Point defects in crystals that contain scandium: change in volume per atom, maximum gap near the Fermi level and distance to the site's neighbours

The change in volume per atom, maximum gap near the Fermi level and distance to the site's neighbours of 8 point defects in crystals that contain scandium were computed with LDA in VASP. The table collects the results.

```
crystal     crystal structure                      defect  change in volume (%)  max. gap near the Fermi level (eV)  mean distance to neighbours (Å)
ScAl2Ga3N6               P3m1  In-doped, cell of 36 atoms                   1.8                                 2.3                             2.11
YScAl2N4                 P2/m  Zn-doped, cell of 32 atoms                   0.8                                 0.8                             2.23
Sc3AlIn2N6               C2/m                     16.7% C                   2.0                                 1.1                             2.24
ScAl5N6                    R3  Pb-doped, cell of 48 atoms                   1.7                                 2.2                             2.25
ScIn3O6                    R3  Ca-doped, cell of 40 atoms                   1.5                                 2.2                             2.27
Y3ScO6                     R3  Ca-doped, cell of 30 atoms                   0.1                                 4.5                             2.33
ScGaN2                   R-3m  Si-doped, cell of 28 atoms                   7.0                                 0.3                             2.49
KScO2                    R-3m  Eu-doped, cell of 28 atoms                  -1.3                                 3.1                             2.52
```

Where the maximum gap near the Fermi level is larger, the change in volume per atom is usually smaller. The tendency does not hold for In-doped ScAl2Ga3N6 and Zn-doped YScAl2N4. Although the maximum gap near the Fermi level of In-doped ScAl2Ga3N6 is larger (2.3 eV against 0.8 eV), its change in volume per atom is larger (1.8 % against 0.8 %). Crystals that contain oxygen (3 of them) have a mean maximum gap near the Fermi level of 3.3 eV, compared with 1.3 eV for the others.